All values in this table were calculated with PBEsol, using Quantum ESPRESSO. It covers the distance to the site's neighbours and change in volume per atom of 18 point defects in crystals that contain cadmium.

```
crystal     crystal structure                                                                defect  mean distance to neighbours (Å)  change in volume (%)
BaCd2P2                 P-3m1                                            As-doped, cell of 30 atoms                             2.73                   0.6
Zn2Cd2SeS3               P3m1                                            Li-doped, cell of 32 atoms                             2.41                  -0.4
Li2CdPd               Heusler                                                              12.5% In                             2.69                   0.3
HgCdTe2                  P3m1                                            Ga-doped, cell of 36 atoms                             2.69                  -0.3
Zn3CdO4                  P3m1                                            Ga-doped, cell of 32 atoms                             1.90                   0.4
Zn2CdO3                    R3                                            Cl-doped, cell of 24 atoms                             2.55                   6.4
TiCdAsP                   R3m                                                                 25% O                             2.33                  -6.5
SrCd                CsCl type                                            Ba-doped, cell of 32 atoms                             3.50                   1.0
ZrCdO3                    R3c                                            Hf-doped, cell of 30 atoms                             2.09                  -0.2
TaCd3                  P4/mmm    W-doped, +0.5% biaxial strain in the (001) plane, cell of 32 atoms                             2.97                  -0.4
Cd3Se2S                  P3m1                                            Sb-doped, cell of 36 atoms                             2.81                   1.4
CdO                 rock salt                                             N-doped, cell of 32 atoms                             2.33                  -0.1
Cd5HgSe4S2               P3m1                                                                20% In                             2.67                   2.8
Cd3Te2Se                I-4m2                                                                20% Cl                             2.82                   1.0
AlInCdO4                 Imma                                            Sb-doped, cell of 28 atoms                             2.17                   1.3
Cd5Te4Se                  R3m                                            Zn-doped, cell of 30 atoms                             2.58                  -1.3
ZnCdO2                   P3m1  Al-doped, −2.4% biaxial strain in the (0001) plane, cell of 36 atoms                             1.81                   0.0
CdCu2GeS4              Pmn2_1                                                              6.25% Br                             2.63                   2.2
```

The distance to the site's neighbours did not follow the change in volume per atom in any evident way. The largest change in volume per atom in the table belonged to Cl-doped Zn2CdO3, at 6.4 %, and the smallest to TiCdAsP with 25% O, at -6.5 %.